The net spin moment per atom and elastic constant C44 of crystals that contain oxygen

The unnamed code was used with PBE to calculate the net spin moment per atom and elastic constant C44 of 7 crystals that contain oxygen. The table gives the results.

```
crystal             net moment per atom (μB)  C44 (GPa)
MnO2 (Fd-3m)                           1.000       85.9
MoO2 (P4_2/mnm)                        0.665       98.0
AlNi2O4 (spinel)                       0.429       82.3
Sr2ZrMnO6 (P4/mmm)                     0.300       89.1
Sr2ZrVO6 (P4/mmm)                      0.100       86.2
Ba2TiTaO6 (P4/mmm)                     0.017       98.5
FeO (R-3m)                             0.000       57.4
```

The table shows no clear relation between the net spin moment per atom and the elastic constant C44. In net spin moment per atom, MnO2 leads the table with 1.000 μB. FeO comes last with 0.000 μB.